Here we have calculated the estimated Vickers hardness and mean nearest-neighbour distance for 9 crystals that contain aluminium, using PBE+D3(BJ) as the method and SIESTA as the program, and collected the results in a table.

```
crystal        structure  estimated Vickers hardness (GPa)  mean nearest-neighbour distance (Å)
AlGa2In2Sb5         Imm2                              3.79                                2.705
AlSb         zinc blende                              4.56                                2.675
Al4Sb3As           P-43m                              4.76                                2.574
Al2SbAs             P3m1                              4.97                                2.529
Al4SbAs3           P-43m                              5.68                                2.506
AlAs         zinc blende                              6.03                                2.470
Al2AsP               R3m                              6.53                                2.396
AlP          zinc blende                              7.10                                2.370
AlN          zinc blende                             17.93                                1.896
```

The order of the crystals by mean nearest-neighbour distance is exactly the order by estimated Vickers hardness turned around, from the first entry to the last. The series AlN 17.93 GPa, AlP 7.10 GPa, AlAs 6.03 GPa, AlSb 4.56 GPa, in which a single element moves down its group, shows an estimated Vickers hardness that decreases step by step.